The table lists Poisson's ratio, Young's modulus, lattice parameter a and bulk modulus for 7 crystals of space group P2/m that contain tellurium, calculated with PET-MAD-S 1.6+D3(BJ) in UPET 0.3.1.

| crystal | Poisson's ratio | Young's modulus (GPa) | a (Å) | bulk modulus (GPa) |
|---|---|---|---|---|
| Sb2TeSeS | 0.27 | 50 | 7.065 | 36.11 |
| BiSbTeSeS | 0.28 | 46 | 7.150 | 34.38 |
| BiSbTe3 | 0.27 | 40 | 7.474 | 28.16 |
| ScSbTeSe2 | 0.24 | 51 | 6.994 | 32.39 |
| BiSbTeSe2 | 0.28 | 47 | 7.231 | 35.45 |
| SbAsTeSe2 | 0.27 | 51 | 6.968 | 36.71 |
| AsPTe3 | 0.27 | 50 | 6.880 | 36.06 |

Lattice parameter a ranges from 6.880 Å for AsPTe3 to 7.474 Å for BiSbTe3. Lattice parameter a and Young's modulus tend to move in opposite directions: where lattice parameter a is larger, Young's modulus is mostly lower. Against the tendency: lattice parameter a 6.994 Å for ScSbTeSe2 and 6.880 Å for AsPTe3, Young's modulus 51 GPa and 50 GPa. The Young's modulus of ScSbTeSe2 is thus higher despite its larger lattice parameter a.